# Band gap and ionisation energy of films that contain germanium

Each row is one of 9 films that contain germanium, with its band gap and ionisation energy as calculated with LDA in CP2K.

| crystal | crystal structure | film | band gap (eV) | ionisation energy (eV) |
|---|---|---|---|---|
| GeO2(001) | rutile | 5.8 Å | 2.475 | 8.325 |
| SiGe4(100) | C2/m | 5.7 Å, H-capped | 1.694 | 4.771 |
| Si2Ge(11-20) | P3m1 | 5.9 Å, H-capped | 1.496 | 4.623 |
| SiGe5(100) | I-4m2 | 6.0 Å, H-capped | 1.492 | 4.304 |
| Si5Ge(11-20) | P3m1 | 5.8 Å, H-capped | 1.471 | 4.729 |
| Si3Ge(100) | Pmn2_1 | 5.8 Å, H-capped | 1.466 | 4.680 |
| Ge3Sn(11-20) | R3m | 8.3 Å, H-capped | 0.925 | 4.195 |
| GeSn(100) | Pmma | 10.8 Å, H-capped | 0.585 | 4.208 |
| SiGe(0001) | P-6m2 | 19.3 Å, H-capped | 0.537 | 3.850 |

If we look down the band gap column, GeO2(001) has the largest band gap, 2.475 eV, while SiGe(0001) has the smallest band gap, 0.537 eV. Broadly, crystals with a higher ionisation energy also have a larger band gap, though not every pair follows this. Take Si5Ge(11-20) and Si2Ge(11-20), though. The ionisation energy of Si5Ge(11-20) is higher, 4.729 eV to 4.623 eV, but its band gap, at 1.471 eV, is smaller than the 1.496 eV of Si2Ge(11-20). Next, Si3Ge(100) and SiGe5(100) give us one more exception. Even though Si3Ge(100) has the higher ionisation energy (4.680 eV, compared with 4.304 eV for SiGe5(100)), the band gap of Si3Ge(100) is smaller, at 1.466 eV against 1.492 eV.